Phosphorus-doped crystals: distance to the site's neighbours and substitution energy

The table below lists 10 phosphorus-doped crystals. For each crystal it gives the distance to the site's neighbours and substitution energy. All values were calculated with PET-OMat-S in UPET.

```
crystal	crystal structure	defect	mean distance to neighbours (Å)	substitution energy (eV)
Nb3Se4	P6_3/m	P-doped, cell of 42 atoms	2.624	-0.09
TiSn3S8	R-3m	P-doped, cell of 24 atoms	2.624	1.93
Ta4SeS	–	P-doped, sheet, cell of 24 atoms	2.582	0.34
Li3LaSeC	P3m1	P-doped, cell of 24 atoms	2.560	1.58
Si9Ge	I-4	P-doped, cell of 30 atoms	2.350	0.09
ZnS	R3m	P-doped, cell of 30 atoms	2.307	2.10
Si3GeC2	Pm	P-doped, cell of 24 atoms	2.252	-0.84
Al6C3N2	R-3m	P-doped, cell of 44 atoms	2.209	0.75
Co9S8	Fm-3m	P-doped, cell of 34 atoms	2.118	0.32
RuB2	Pmmn	P-doped, cell of 24 atoms	2.055	1.22
```

A similar distance to the site's neighbours does not mean a similar substitution energy. P-doped Ta4SeS has 2.582 Å and P-doped Li3LaSeC has 2.560 Å. Yet their substitution energy values are 0.34 eV and 1.58 eV. Does the substitution energy depend on the distance to the site's neighbours here? The table gives no clear sign of it. The defects are neutral. Their energies refer to exchanging atoms with the pure elements.